## Shear modulus and entropy at 298 K of crystals of space group C2/m: calculated values

For 8 crystals of space group C2/m, the shear modulus and entropy at 298 K were calculated with Quantum ESPRESSO 7.5 at the PBEsol level. The results are given in the table.

| crystal | shear modulus (GPa) | entropy at 298 K (J/(K·mol of atoms)) |
|---|---|---|
| Na | 2.73 | 48.17 |
| Mg3Sb2 | 19.23 | 37.78 |
| Na3ScIn2S6 | 30.67 | 31.47 |
| AlGa2Cu3O6 | 68.66 | 19.28 |
| Al2InCu3O6 | 65.56 | 19.24 |
| Na2LiRh3O6 | 65.04 | 18.11 |
| In2Si2O7 | 62.96 | 17.28 |
| Sc2Si2O7 | 72.87 | 15.01 |

- A higher entropy at 298 K is, in most cases, accompanied by a lower shear modulus.
- A departure from this tendency is seen for AlGa2Cu3O6 and In2Si2O7. Although the entropy at 298 K of AlGa2Cu3O6 (19.28 J/(K·mol of atoms)) is higher than that of In2Si2O7 (17.28 J/(K·mol of atoms)), its shear modulus is higher, at 68.66 GPa against 62.96 GPa.
- The mean shear modulus is 67.02 GPa for the 5 crystals that contain oxygen and 17.54 GPa for those that do not.